The table below lists the maximum shift of a host atom, outward shift of the neighbours, density of states near the Fermi level and defect formation energy of 18 point defects in crystals that contain titanium, which I calculated with PBEsol in VASP.

```
crystal,crystal structure,defect,max. shift of a host atom (Å),mean outward shift of neighbours (Å),DOS within 0.4 eV of the Fermi level (states/eV per atom),defect formation energy (eV)
TiAl3,C2/m,"Ti-on-Al antisite (next to 7 Al and 5 Ti), cell of 24 atoms",0.122,0.006,0.678,-0.252
TiTaNb2C2,P3m1,"Nb-on-Ta antisite, cell of 24 atoms",0.006,0.006,0.604,0.148
Ti4C3,C2/m,"C vacancy (5-fold site), +3% biaxial strain in the (10-10) plane, cell of 27 atoms",0.323,0.018,0.710,0.706
TiPd2WSi4,P4/mmm,"W vacancy, cell of 31 atoms",0.087,-0.061,0.469,0.818
Ti3CN2,I4/mmm,"C vacancy, cell of 29 atoms",0.144,0.095,0.382,0.982
TiAl,P4/mmm,"Ti-on-Al antisite, cell of 32 atoms",0.038,-0.019,0.941,1.774
TiNb2MoN4,Pmm2,"Nb vacancy (site 2 of 2), cell of 31 atoms",0.095,0.065,0.277,1.988
TiPt,Pmma,"Ti vacancy, cell of 31 atoms",0.298,-0.061,1.003,2.487
ZrTiNbN3,Imm2,"Ti vacancy, cell of 29 atoms",0.131,0.099,0.384,2.831
HfTi3Si4,Pm,"Ti vacancy (site 3 of 3), cell of 31 atoms",0.121,-0.079,0.450,3.473
TiMo3N4,P-6m2,"Ti vacancy, cell of 31 atoms",0.166,0.075,0.413,3.659
TiCu4As2P2,P4/mmm,"As-on-Ti antisite, cell of 36 atoms",0.091,0.056,0.513,3.689
TiTaSi4,F222,"Ti vacancy, cell of 35 atoms",0.137,-0.027,0.303,4.024
ZrHfTi2Si8,C222,"Ti vacancy, cell of 35 atoms",0.081,0.000,0.390,4.382
ZrTi2N3,P2/m,"Ti vacancy (site 3 of 3), cell of 23 atoms",0.103,0.070,0.354,4.499
TiTa2C3,I4/mmm,"Ta vacancy, cell of 29 atoms",0.105,0.045,0.252,5.673
Ti2CN,R-3m,"Ti vacancy, cell of 27 atoms",0.093,0.073,0.217,6.144
ZrTi3C3N,R3m,"Ti vacancy (site 3 of 3), cell of 31 atoms",0.100,0.081,0.222,7.296
```

The density of states near the Fermi level and the defect formation energy mostly move in opposite directions in this table: a higher density of states near the Fermi level usually goes with a lower defect formation energy. The tendency does not hold for the As-on-Ti antisite in TiCu4As2P2 and the C vacancy in Ti3CN2. The density of states near the Fermi level of the As-on-Ti antisite in TiCu4As2P2 is higher (0.513 states/eV per atom, against 0.382 states/eV per atom for the C vacancy in Ti3CN2). Its defect formation energy is higher (3.689 eV, against 0.982 eV). A similar departure occurs for the Ti vacancy in ZrHfTi2Si8 relative to the Nb vacancy in TiNb2MoN4: the density of states near the Fermi level is higher for the Ti vacancy in ZrHfTi2Si8 (0.390 states/eV per atom versus 0.277 states/eV per atom), but the defect formation energy is higher for the Ti vacancy in ZrHfTi2Si8 (4.382 eV versus 1.988 eV). The mean defect formation energy is 4.752 eV among the 4 crystals that contain zirconium and 2.522 eV among the others.